Calculations with PET-OMAD-S in UPET supply the Debye temperature and Young's modulus of the 10 crystals that contain calcium gathered in the following table.

| crystal | structure | elastic Debye temperature (K) | Young's modulus (GPa) |
|---|---|---|---|
| CaCu2Si2 | I4/mmm | 472 | 150.21 |
| Ca2CdSnS4 | P4/mmm | 332 | 83.41 |
| Ca2Mg4Te3S3 | C2/m | 301 | 65.38 |
| CaCl2 | fluorite | 278 | 39.58 |
| CaAl2Ga2 | P-3m1 | 261 | 45.39 |
| Ba2CaBiN | P4/mmm | 239 | 72.39 |
| CaAl2Se4 | I-4 | 214 | 35.31 |
| CaPdTe | I4_1md | 193 | 47.51 |
| Ca2YInTe5 | P2_1 | 179 | 40.90 |
| CaLa3 | Cu3Au type | 126 | 21.89 |

- Across the table, the Young's modulus is highest for CaCu2Si2 (150.21 GPa) and lowest for CaLa3 (21.89 GPa).
- Where the Young's modulus is higher, the Debye temperature is usually higher too.
- Against this tendency, CaPdTe has a higher Young's modulus than CaCl2 (47.51 GPa against 39.58 GPa) but a lower Debye temperature (193 K against 278 K).

Calculations of this kind do not show whether all of these crystals can be made, and some of them exist only on paper.